**Calculated minimum direct gap, electron affinity, surface energy and mean nearest-neighbour distance for films that contain oxygen**

I ran PBEsol calculations in Quantum ESPRESSO 7.5 for 8 films that contain oxygen. The table gives their minimum direct gap, electron affinity, surface energy and mean nearest-neighbour distance.

\begin{tabular}{lrrrrrr}
\hline
crystal & crystal structure & film & minimum direct gap (eV) & electron affinity (eV) & surface energy (J/m²) & mean nearest-neighbour distance (Å) \\
\hline
SrO(110) & rock salt & 7.2 Å & 1.95 & 1.3 & 1.17 & 2.36 \\
BeO(001) & P4\_2/mnm & 10.8 Å & 5.51 & 1.5 & 1.90 & 1.59 \\
LaCO(010) & C2/m & 5.9 Å & 2.75 & 1.6 & 0.90 & 1.94 \\
Na3PN2O6(010) & Imm2 & 15.7 Å & 2.33 & 2.9 & 0.19 & 1.61 \\
Mg2ZnCdO4(110) & P4mm & 8.8 Å & 1.84 & 3.6 & 0.64 & 2.10 \\
MgZnO2(11-20) & R-3m & 4.5 Å & 0.36 & 4.0 & 2.00 & 2.01 \\
LaNbSi2O8(100) & I-4m2 & 6.9 Å & 2.71 & 4.6 & 0.48 & 1.73 \\
Cd2SnO4(010) & Pbam & 9.9 Å & 0.68 & 5.3 & 0.93 & 2.10 \\
\hline
\end{tabular}

Minimum direct gap and mean nearest-neighbour distance mostly move in opposite directions. Where the minimum direct gap is larger, the mean nearest-neighbour distance is usually smaller. Against this, SrO(110) has a larger minimum direct gap than MgZnO2(11-20) (1.95 eV against 0.36 eV). Its mean nearest-neighbour distance, 2.36 Å, is larger than that of MgZnO2(11-20), 2.01 Å. LaCO(010) and Na3PN2O6(010) also go against the tendency. With 2.75 eV against 2.33 eV, LaCO(010) has the larger minimum direct gap. Its mean nearest-neighbour distance of 1.94 Å is still larger than the 1.61 Å of Na3PN2O6(010). SrO(110) has the largest mean nearest-neighbour distance in the table, at 2.36 Å. BeO(001) has the smallest, at 1.59 Å.